Table of point defects in crystals that contain boron with distance to the site's neighbours, change in volume per atom and substitution energy

For 10 point defects in crystals that contain boron I calculated the distance to the site's neighbours, change in volume per atom and substitution energy with r2SCAN+D3(BJ)-ATM, using the unnamed code, and collected the results in the table below.

```
crystal     crystal structure                      defect  mean distance to neighbours (Å)  change in volume (%)  substitution energy (eV)
ZrB2                   P6/mmm  Sc-doped, cell of 54 atoms                            2.528                −0.168                     0.098
NbB2                   P6/mmm  Mo-doped, cell of 24 atoms                            2.424                −0.733                     1.426
TiB2                   P6/mmm   V-doped, cell of 24 atoms                            2.346                −1.190                     1.105
BSb               zinc blende  Be-doped, cell of 32 atoms                            2.330                 1.106                    −0.140
AlCu2BS4                  I-4  Zn-doped, cell of 32 atoms                            2.292                 0.296                     1.402
BP                   wurtzite  Cl-doped, cell of 72 atoms                            2.247                 0.915                     4.944
KZn2BBr2O3                R32  Sb-doped, cell of 63 atoms                            2.223                 1.584                     3.872
CuBC4N4                 P-43m  Ag-doped, cell of 40 atoms                            2.204                 4.566                     1.057
ScB2                   P6/mmm   O-doped, cell of 24 atoms                            2.068                 0.721                    −0.547
HfB2                   P6/mmm   S-doped, cell of 54 atoms                            1.983                 1.137                     5.107
```

In this set, Ag-doped CuBC4N4 has the largest change in volume per atom, 4.566 %, and V-doped TiB2 the smallest, −1.190 %. On the whole, distance to the site's neighbours and change in volume per atom move in opposite directions here. Where the distance to the site's neighbours is larger, the change in volume per atom is usually smaller. Sc-doped ZrB2 and V-doped TiB2 go against the trend. The distance to the site's neighbours is larger for Sc-doped ZrB2 (2.528 Å versus 2.346 Å), but the change in volume per atom of Sc-doped ZrB2 (−0.168 %) is larger than that of V-doped TiB2 (−1.190 %). The distance to the site's neighbours hardly separates Sb-doped KZn2BBr2O3 (2.223 Å) from Ag-doped CuBC4N4 (2.204 Å), but the change in volume per atom does: 1.584 % for the first and 4.566 % for the second. The defects are neutral, and their energies are for atoms exchanged with the pure elements.